### Point defects in crystals that contain nitrogen: calculated substitution energy and distance to the site's neighbours

For 7 point defects in crystals that contain nitrogen, we calculated the substitution energy and distance to the site's neighbours with PET-OMat-S, using UPET 0.3.1, and the results are collected in the table below.

| crystal | crystal structure | defect | substitution energy (eV) | mean distance to neighbours (Å) |
|---|---|---|---|---|
| TaNb3N4 | P-6m2 | C-doped, cell of 32 atoms | 1.378 | 2.24 |
| TaNb2N3 | P-6m2 | V-doped, cell of 24 atoms | 0.184 | 2.19 |
| SiGeSnN4 | Imma | Sb-doped, cell of 28 atoms | 1.544 | 2.11 |
| AlGa2PN2 | Cm | Si-doped, cell of 24 atoms | 0.137 | 1.95 |
| Zr3HfN4 | Pm-3m | Nb-doped, cell of 32 atoms | 1.512 | 2.34 |
| ZrTiCN | P4mm | Cl-doped, cell of 32 atoms | 0.613 | 2.48 |
| HfTiN2 | P4/mmm | C-doped, +2% biaxial strain in the (001) plane, cell of 32 atoms | 1.511 | 2.20 |

Sorting the crystals by distance to the site's neighbours brings no visible order to their substitution energy. The distance to the site's neighbours of V-doped TaNb2N3 (2.19 Å) is close to that of C-doped HfTiN2 (2.20 Å), whereas their substitution energy is clearly different (0.184 eV and 1.511 eV). Energies of the neutral defects are given relative to the pure elements, with which atoms are exchanged.